**Calculated mean nearest-neighbour distance, minimum direct gap and electron affinity of films with (001) faces that contain selenium**

For 10 films with (001) faces that contain selenium, I calculated the mean nearest-neighbour distance, minimum direct gap and electron affinity with r2SCAN in VASP 6.6.1. The results are in the table below.

```
crystal       crystal structure    film  mean nearest-neighbour distance (Å)  minimum direct gap (eV)  electron affinity (eV)
SnSe(001)             rock salt  15.0 Å                                 2.84                      0.3                    3.77
RhPSe(001)                P2_13  11.6 Å                                 2.30                      0.3                    4.91
PbSe(001)             rock salt  15.5 Å                                 2.95                      1.0                    3.60
Pb3Se2S(001)               Immm  12.8 Å                                 2.85                      1.2                    3.62
KHgSe(001)                 C2/m   7.2 Å                                 2.94                      1.4                    2.31
RbBSe3(001)              P2_1/c  11.9 Å                                 2.32                      1.9                    3.04
Cs2Se(001)                 Pnma  16.0 Å                                 3.53                      2.1                    0.81
BaSe(001)             rock salt  13.3 Å                                 3.27                      2.4                    2.07
CaSe(001)             rock salt   8.8 Å                                 2.93                      2.7                    2.24
MgSe(001)             rock salt   5.4 Å                                 2.63                      3.3                    2.75
```

Crystals with a larger electron affinity tend, on the whole, to have a smaller minimum direct gap. This does not hold for MgSe(001) and Cs2Se(001). The electron affinity of MgSe(001) is larger, at 2.75 eV against 0.81 eV, but its minimum direct gap is larger, at 3.3 eV against 2.1 eV. The electron affinity is largest for RhPSe(001) and smallest for Cs2Se(001), at 4.91 eV and 0.81 eV.